## Computed change in volume per atom, distance to the site's neighbours and density of states near the Fermi level for a set of point defects in crystals that contain nitrogen

Calculations with r2SCAN in VASP yielded the change in volume per atom, distance to the site's neighbours and density of states near the Fermi level of 12 point defects in crystals that contain nitrogen, which are listed below.

```json
[
  {"crystal": "Zr4CN3", "crystal structure": "P2/m", "defect": "Se-doped, cell of 32 atoms", "change in volume (%)": 4.336, "mean distance to neighbours (Å)": 2.544, "DOS within 0.4 eV of the Fermi level (states/eV per atom)": 0.2},
  {"crystal": "Zr5HfN6", "crystal structure": "P-6m2", "defect": "16.7% C", "change in volume (%)": 1.436, "mean distance to neighbours (Å)": 2.288, "DOS within 0.4 eV of the Fermi level (states/eV per atom)": 0.2},
  {"crystal": "Ta4N5", "crystal structure": "I4/m", "defect": "As-doped, cell of 36 atoms", "change in volume (%)": 3.835, "mean distance to neighbours (Å)": 2.412, "DOS within 0.4 eV of the Fermi level (states/eV per atom)": 0.3},
  {"crystal": "HfTiCN", "crystal structure": "R3m", "defect": "25% Zr", "change in volume (%)": 0.476, "mean distance to neighbours (Å)": 2.257, "DOS within 0.4 eV of the Fermi level (states/eV per atom)": 0.3},
  {"crystal": "Hf4CN3", "crystal structure": "Pm-3m", "defect": "Ge-doped, cell of 32 atoms", "change in volume (%)": 3.756, "mean distance to neighbours (Å)": 2.442, "DOS within 0.4 eV of the Fermi level (states/eV per atom)": 0.3},
  {"crystal": "TaWN2", "crystal structure": "Pmm2", "defect": "6.25% O", "change in volume (%)": 0.775, "mean distance to neighbours (Å)": 2.291, "DOS within 0.4 eV of the Fermi level (states/eV per atom)": 0.4},
  {"crystal": "MoN", "crystal structure": "P6_3mc", "defect": "Fe-doped, cell of 32 atoms", "change in volume (%)": -0.415, "mean distance to neighbours (Å)": 2.174, "DOS within 0.4 eV of the Fermi level (states/eV per atom)": 0.4},
  {"crystal": "TiN", "crystal structure": "rock salt", "defect": "S-doped, cell of 32 atoms", "change in volume (%)": 3.843, "mean distance to neighbours (Å)": 2.337, "DOS within 0.4 eV of the Fermi level (states/eV per atom)": 0.4},
  {"crystal": "TaW2MoN4", "crystal structure": "P-3m1", "defect": "Nb-doped, cell of 32 atoms", "change in volume (%)": -0.012, "mean distance to neighbours (Å)": 2.229, "DOS within 0.4 eV of the Fermi level (states/eV per atom)": 0.4},
  {"crystal": "TaNbN", "crystal structure": "Cm", "defect": "11.1% S", "change in volume (%)": 3.520, "mean distance to neighbours (Å)": 2.320, "DOS within 0.4 eV of the Fermi level (states/eV per atom)": 0.5},
  {"crystal": "TaMoN2", "crystal structure": "P-6", "defect": "16.7% Nb", "change in volume (%)": -0.012, "mean distance to neighbours (Å)": 2.167, "DOS within 0.4 eV of the Fermi level (states/eV per atom)": 0.5},
  {"crystal": "Sc8CN3", "crystal structure": "R-3m", "defect": "Ta-doped, cell of 24 atoms", "change in volume (%)": -1.714, "mean distance to neighbours (Å)": 2.171, "DOS within 0.4 eV of the Fermi level (states/eV per atom)": 0.6}
]
```

In general, a larger distance to the site's neighbours is accompanied by a larger change in volume per atom. An exception is Ge-doped Hf4CN3: its distance to the site's neighbours (2.442 Å) is larger than that of S-doped TiN (2.337 Å), yet its change in volume per atom (3.756 %) is smaller than that of S-doped TiN (3.843 %). Averaged over the 3 crystals that contain molybdenum, the change in volume per atom is -0.146 %, and over the others 2.251 %.